The table below gives the bulk modulus, shear modulus, Poisson's ratio and mean nearest-neighbour distance of 14 crystals of space group P-43m, all calculated with SevenNet-l3i5 in SevenNet.

| crystal | bulk modulus (GPa) | shear modulus (GPa) | Poisson's ratio | mean nearest-neighbour distance (Å) |
|---|---|---|---|---|
| FeCu3S4 | 33.6 | 11.4 | 0.35 | 2.1917 |
| V4Fe4Bi3As | 157.9 | 21.7 | 0.43 | 2.4856 |
| V4Co4SiGe3 | 181.2 | 29.6 | 0.42 | 2.3810 |
| Be3CdTe4 | 44.1 | 21.8 | 0.29 | 2.5442 |
| Ti3SiC4 | 164.1 | 32.8 | 0.41 | 1.9755 |
| Al3BP4 | 108.2 | 48.2 | 0.31 | 2.1339 |
| Na3NbS4 | 6.4 | 2.1 | 0.35 | 2.5008 |
| Na3CaLaSe4 | 36.6 | 10.2 | 0.37 | 2.8773 |
| In4As3P | 49.2 | 24.0 | 0.29 | 2.6323 |
| Cd4TeSe3 | 40.9 | 12.9 | 0.36 | 2.7180 |
| Na3CaYSe4 | 31.6 | 11.3 | 0.34 | 2.8233 |
| MnCoS | 159.2 | 23.1 | 0.43 | 2.2701 |
| Si4GeC3 | 106.2 | 74.1 | 0.22 | 1.9987 |
| Zr3SiC4 | 139.1 | 37.8 | 0.38 | 2.0657 |

The mean nearest-neighbour distance ranges from 1.9755 Å for Ti3SiC4 up to 2.8773 Å for Na3CaLaSe4. If you compare two crystals, the one with the higher shear modulus usually has the smaller mean nearest-neighbour distance. In4As3P has a higher shear modulus than FeCu3S4 (24.0 GPa against 11.4 GPa), but its mean nearest-neighbour distance, 2.6323 Å, is larger than that of FeCu3S4, 2.1917 Å. There's a further case with Cd4TeSe3 and Na3NbS4. Of the two, Cd4TeSe3 has the higher shear modulus, 12.9 GPa compared with 2.1 GPa, but its mean nearest-neighbour distance of 2.7180 Å is larger than the 2.5008 Å of Na3NbS4. With a shear modulus of 11.4 GPa, FeCu3S4 is very close to Na3CaYSe4 at 11.3 GPa. Their mean nearest-neighbour distance is another matter, at 2.1917 Å and 2.8233 Å respectively.